### Electron affinity and minimum direct gap for a set of films that contain fluorine

For 8 films that contain fluorine we calculated the electron affinity and minimum direct gap with HSE06@PBE, using GPAW 26.7.0, and collected the results in the table below. All crystal structures were first relaxed with PBEsol, and the calculations were then done on those structures.

```
crystal         crystal structure                     film  electron affinity (eV)  minimum direct gap (eV)
SrCdSbF(100)               P4/nmm                    8.9 Å                     2.3                      1.1
LiAgF4(001)                P2_1/c                    8.1 Å                     7.4                      3.3
BaIF(100)                  P4/nmm                    4.6 Å                     2.0                      5.0
SnF2(111)                fluorite                    6.7 Å                     1.5                      5.2
NaZnF3(001)                  Pnma                   10.8 Å                     3.1                      6.2
Na2Li3F5(001)                   –  10 Å, Na at the surface                     0.7                      7.5
BaCa2F6(10-10)              P-3m1                   10.5 Å                     1.0                      7.8
LiF(001)                rock salt                   16.0 Å                     0.7                      8.8
```

- The largest minimum direct gap here is that of LiF(001), 8.8 eV, and the smallest is that of SrCdSbF(100), 1.1 eV.
- Across the table, a larger electron affinity tends to go with a smaller minimum direct gap.
- NaZnF3(001) and BaIF(100) go against this tendency. NaZnF3(001) has the larger electron affinity of the two (3.1 eV against 2.0 eV), yet its minimum direct gap (6.2 eV) is larger than that of BaIF(100) (5.0 eV).